Films that contain potassium: work function and surface energy

The table lists work function and surface energy for 11 films that contain potassium, all calculated with PBEsol in VASP 6.6.1.

| crystal | crystal structure | film | work function (eV) | surface energy (J/m²) |
|---|---|---|---|---|
| CsK3(110) | P4/mmm | 7.6 Å | 2.2 | 0.10 |
| K5Sr2As3(100) | I4/mmm | 8.1 Å | 2.5 | 0.41 |
| K5Sr2Bi3(100) | I4/mmm | 8.6 Å | 2.5 | 0.36 |
| K5Ba2Sb3(100) | I4/mmm | 8.7 Å | 2.5 | 0.35 |
| K3AuGe4(100) | Pmmn | 9.9 Å | 2.9 | 0.37 |
| KZnBi(100) | P4/nmm | 11.8 Å | 3.1 | 0.29 |
| KMnCoAs2(100) | I-4m2 | 5.7 Å | 3.3 | 1.06 |
| K2Zn6O7(110) | P4_2/mnm | 7.7 Å | 3.5 | 0.99 |
| KGa2In2(100) | I4/mmm | 11.5 Å | 3.6 | 0.55 |
| KMnCuS2(100) | I-4m2 | 5.8 Å | 3.8 | 0.66 |
| KVSe2(001) | C2/c | 10.4 Å | 3.9 | 0.76 |

The largest work function in the table belongs to KVSe2(001) (3.9 eV), the smallest work function to CsK3(110) (2.2 eV). Set side by side, work function and surface energy mostly move in the same direction, a larger work function going with a higher surface energy.

Compared with K5Sr2As3(100), KZnBi(100) has a larger work function, 3.1 eV against 2.5 eV, and nevertheless a lower surface energy, 0.29 J/m² against 0.41 J/m². A further pair goes against the trend as well. Compared with KMnCoAs2(100), KMnCuS2(100) has the larger work function, 3.8 eV against 3.3 eV, but its surface energy, at 0.66 J/m², is lower than the 1.06 J/m² of KMnCoAs2(100).